**Calculated longitudinal speed of sound, mean nearest-neighbour distance, transverse speed of sound and entropy at 298 K for crystals of space group Pm-3m**

Quantum ESPRESSO calculations with PBEsol gave the longitudinal speed of sound, mean nearest-neighbour distance, transverse speed of sound and entropy at 298 K of the 14 crystals of space group Pm-3m set out in the table.

| crystal | longitudinal speed of sound (km/s) | mean nearest-neighbour distance (Å) | transverse speed of sound (km/s) | entropy at 298 K (J/(K·mol of atoms)) |
|---|---|---|---|---|
| Y4SeS3 | 5.49 | 2.76 | 2.89 | 32 |
| CsRb3I4 | 2.18 | 3.70 | 1.17 | 61 |
| Ba3PbO | 3.39 | 2.94 | 2.02 | 49 |
| CsK3Br4 | 2.81 | 3.38 | 1.53 | 52 |
| Ba4SeS3 | 4.14 | 3.20 | 2.34 | 41 |
| BaPb3F8 | 3.83 | 2.57 | 1.85 | 36 |
| Sr3SnO | 4.50 | 2.76 | 2.80 | 39 |
| Sr3PbO | 4.00 | 2.77 | 2.50 | 41 |
| Mg8Si3Ge | 7.03 | 2.74 | 4.36 | 27 |
| Ba4Se3S | 3.85 | 3.25 | 2.19 | 44 |
| KNa3F4 | 5.38 | 2.44 | 3.09 | 31 |
| Sr3CaO4 | 6.21 | 2.52 | 3.65 | 27 |
| KNa3I4 | 2.71 | 3.29 | 1.49 | 51 |
| CsK3F4 | 3.95 | 2.76 | 2.15 | 40 |

The longitudinal speed of sound is highest for Mg8Si3Ge (7.03 km/s) and lowest for CsRb3I4 (2.18 km/s). On the whole, crystals with a higher longitudinal speed of sound also have a higher transverse speed of sound. The tendency is not without exceptions. Y4SeS3 goes against this: its longitudinal speed of sound is higher than that of KNa3F4 (5.49 km/s against 5.38 km/s), yet its transverse speed of sound is lower (2.89 km/s against 3.09 km/s).